Computed volumes per atom for crystals that contain scandium

We consider 15 crystals that contain scandium. Their volumes per atom were calculated at the SevenNet-0 level with SevenNet 0.13.0 and are listed in the table. The mean atomic mass is given for reference and follows from the formula, not from the calculations.

\begin{tabular}{lrr}
\hline
crystal & mean atomic mass (u) & volume per atom (Å³) \\
\hline
ScAlCdAg (F-43m) & 73.1 & 19.284 \\
Sc2PBr (P4/mmm) & 50.2 & 19.028 \\
ScPb2BiO6 (Amm2) & 76.4 & 15.356 \\
La3ScO6 (P3m1) & 55.8 & 15.309 \\
LaScPbO4 (I4mm) & 65.0 & 15.220 \\
LuScO3 (I4/mcm) & 53.6 & 13.161 \\
LaY3Sc4O12 (Pm) & 38.9 & 12.833 \\
ScInO3 (R-3) & 41.6 & 12.645 \\
LaMgScO4 (I4mm) & 38.9 & 12.630 \\
ScAlCu2O4 (P2/m) & 32.9 & 11.630 \\
ErScP2O8 (I-4m2) & 33.5 & 11.424 \\
LaSc3B4O12 (R32) & 25.5 & 11.403 \\
ScGa2InN4 (Pmmm) & 44.4 & 11.231 \\
Sc2GaN3 (I4/mmm) & 33.6 & 10.925 \\
ScGa2BN4 (Pm) & 31.4 & 10.790 \\
\hline
\end{tabular}

The volume per atom ranges from 10.790 Å³ for ScGa2BN4 to 19.284 Å³ for ScAlCdAg. The mean atomic mass and the volume per atom broadly rise together: a higher mean atomic mass usually goes with a larger volume per atom. Compared with Sc2PBr, LaScPbO4 has a higher mean atomic mass (65.0 u versus 50.2 u) but a volume per atom that is smaller (15.220 Å³ versus 19.028 Å³), contrary to the general tendency. The same kind of deviation appears for ScGa2InN4 relative to ScAlCu2O4, since ScGa2InN4 combines a higher mean atomic mass (44.4 u, compared with 32.9 u) with a smaller volume per atom (11.231 Å³, compared with 11.630 Å³). Averaged over the 3 crystals that contain gallium, the volume per atom is 10.982 Å³. For the remaining crystals, the average is 14.160 Å³.